Crystals of space group P2_1 and their calculated transverse speed of sound and shear modulus

Listed below are the transverse speed of sound and shear modulus of 12 crystals of space group P2_1, as calculated using PET-OMat-S and the UPET code. Only the mean atomic mass is taken directly from the formula rather than from the calculations.

\begin{tabular}{lrrr}
\hline
crystal & transverse speed of sound (km/s) & shear modulus (GPa) & mean atomic mass (u) \\
\hline
Pd2Sb2PCl & 1.697 & 19.8 & 87.13 \\
Pd4Ge2SnPb & 1.818 & 32.8 & 112.11 \\
Pd2Sb2PBr & 1.824 & 24.1 & 94.54 \\
Pd2Sb2PI & 1.826 & 24.9 & 102.37 \\
SiSn & 2.250 & 25.4 & 73.40 \\
CoMoGe2 & 2.796 & 67.9 & 75.04 \\
Ru2SiGe & 2.951 & 78.1 & 75.71 \\
Ru2Sb2TeS & 3.029 & 74.1 & 100.89 \\
HfNbO4 & 3.286 & 87.0 & 55.90 \\
Al2CoCu & 3.418 & 67.4 & 44.11 \\
Fe2SbAsS2 & 3.801 & 95.5 & 62.08 \\
TiMnSi2 & 3.815 & 71.8 & 39.74 \\
\hline
\end{tabular}

Crystals with a higher transverse speed of sound tend to have a higher shear modulus as well. Not all crystals follow this pattern. The transverse speed of sound is higher for Al2CoCu (3.418 km/s) than for Ru2SiGe (2.951 km/s), whereas the shear modulus of Al2CoCu (67.4 GPa) is lower than that of Ru2SiGe (78.1 GPa).

Another departure concerns TiMnSi2, whose transverse speed of sound of 3.815 km/s exceeds the 3.286 km/s of HfNbO4, while its shear modulus of 71.8 GPa is lower than the 87.0 GPa obtained for HfNbO4. Along the series Pd2Sb2PCl 1.697 km/s, Pd2Sb2PBr 1.824 km/s, Pd2Sb2PI 1.826 km/s, in which a single element is replaced by its heavier congener, the transverse speed of sound rises monotonically. Among the crystals considered, TiMnSi2 has the highest transverse speed of sound (3.815 km/s) and Pd2Sb2PCl the lowest (1.697 km/s). The mean transverse speed of sound is 1.791 km/s for the 4 crystals that contain palladium and 3.168 km/s for the rest of the set.